Below are 11 crystals of space group I4_1/amd with their formation energy, minimum direct gap and effective electron mass, calculated with PBEsol using VASP.

| crystal | formation energy (eV/atom) | minimum direct gap (eV) | electron mass (mₑ) |
|---|---|---|---|
| BaLi4N2 | -0.4577 | 1.050 | 0.3 |
| MgCrO4 | -2.1467 | 1.974 | 1.5 |
| MgWO4 | -2.3634 | 4.364 | 1.6 |
| SnSiO4 | -2.1924 | 2.241 | 0.3 |
| NaAlS2 | -1.0785 | 2.460 | 0.6 |
| SnO2 | -1.7014 | 1.864 | 0.2 |
| MgCr2O4 | -2.2841 | 1.373 | 0.9 |
| MgMoO4 | -2.3016 | 3.679 | 1.5 |
| YSbO4 | -2.3219 | 2.377 | 0.4 |
| LiScO2 | -3.0989 | 3.873 | 0.7 |
| PaYO4 | -3.8613 | 3.182 | 2.0 |

Where the formation energy is higher, the minimum direct gap is usually smaller. NaAlS2 and MgCr2O4 go against this. NaAlS2 has the higher formation energy (-1.0785 eV/atom against -2.2841 eV/atom), yet its minimum direct gap is larger (2.460 eV against 1.373 eV). Swapping one element for the next one down its group raises the minimum direct gap each time: MgCrO4 1.974 eV, MgMoO4 3.679 eV, MgWO4 4.364 eV.